### Volume per atom and bulk modulus of crystals of four elements

The table lists the volume per atom and bulk modulus of 6 crystals of four elements, calculated with HSE06 in the unnamed code.

| crystal | volume per atom (Å³) | bulk modulus (GPa) |
|---|---|---|
| Si2GeSn3N8 (Cm) | 10.861 | 236.9 |
| SiGe2Sn3N8 (Cm) | 11.146 | 225.8 |
| Sc4AlInN6 (Cmmm) | 11.081 | 215.2 |
| Ba2TiSnO6 (Fm-3m) | 13.264 | 172.7 |
| BaSrTi2O6 (R3m) | 12.390 | 125.1 |
| Cd2BiSbO6 (R3) | 13.697 | 120.3 |

- The bulk modulus tends to decrease as the volume per atom increases: crystals whose volume per atom is larger mostly have a lower bulk modulus.
- SiGe2Sn3N8 and Sc4AlInN6 do not follow this trend. SiGe2Sn3N8 has the larger volume per atom (11.146 Å³ against 11.081 Å³), but its bulk modulus is higher (225.8 GPa against 215.2 GPa).
- Grouping the table by whether the crystals contain oxygen gives a mean bulk modulus of 139.4 GPa for those 3 crystals and 226.0 GPa for the others.